I calculated the maximum atomic spin moment, formation energy, mean nearest-neighbour distance and density of 7 crystals of space group C2/m with PW91 in SIESTA 5.4.2, and the table below lists the results.

```
crystal,max. spin moment of an atom (μB),formation energy (eV/atom),mean nearest-neighbour distance (Å),density (g/cm³)
Al2CoRh,0.9,-0.4660,2.5255,6.649
FeCo,2.7,-0.0434,2.4472,8.243
Sr3CdFe2O6,3.1,-2.0643,2.1364,5.557
Li2ZrNiO4,1.5,-2.3627,2.0702,4.689
AlRuSb2O6,0.4,-1.3393,1.9780,6.409
BaMoAs2O8,1.4,-1.6574,1.8529,4.529
BaMoP2O8,1.6,-2.3567,1.7006,4.037
```

FeCo has the highest density in the table (8.243 g/cm³), and BaMoP2O8 has the lowest density (4.037 g/cm³). On the whole the mean nearest-neighbour distance goes up with the density, with some exceptions. One exception is FeCo: its density is higher than that of Al2CoRh (8.243 g/cm³ against 6.649 g/cm³), yet its mean nearest-neighbour distance is smaller (2.4472 Å against 2.5255 Å).